Calculated values, TPSS in VASP 6.6.1: densities of states near the Fermi level for 16 crystals that contain tin, one row per crystal. I used structures relaxed beforehand with PBE. The mean atomic mass is fixed by the formula, so it is not part of the calculated results.

| crystal | structure | mean atomic mass (u) | DOS within 0.2 eV of the Fermi level (states/eV per atom) |
|---|---|---|---|
| Au5Sn | R32 | 183.9 | 0.28 |
| CuAuSn2 | P-6m2 | 124.5 | 0.36 |
| In3Ag2AuSn2 | Pm | 124.3 | 0.35 |
| GeSnTe4 | Cmmm | 117.0 | 0.86 |
| AgPdSn8 | C222 | 116.4 | 0.45 |
| In5Sn | R32 | 115.5 | 0.47 |
| CuPdSn8 | C222 | 112.0 | 0.42 |
| ZnSnTe2 | R-3m | 109.8 | 0.29 |
| GeSnPbC | Pmm2 | 102.6 | 0.37 |
| NiCuSn2 | P-6m2 | 89.9 | 0.40 |
| GeSnSe4 | Cmmm | 84.5 | 0.41 |
| CoNiCu4Sn2 | Amm2 | 76.2 | 0.56 |
| MgSnTeS | P4/mmm | 75.7 | 0.08 |
| Ni2CuSn | Heusler | 74.9 | 0.56 |
| SrSnS3 | Amm2 | 60.5 | 0.23 |
| GeSnS4 | Cmmm | 53.3 | 0.14 |

Of all rows, GeSnTe4 shows the highest density of states near the Fermi level, at 0.86 states/eV per atom. The lowest density of states near the Fermi level belongs to MgSnTeS, at 0.08 states/eV per atom. There is no clear trend linking the mean atomic mass to the density of states near the Fermi level across these rows. Taking only the 3 crystals that contain sulfur, I get a mean density of states near the Fermi level of 0.15 states/eV per atom. The others give 0.44 states/eV per atom.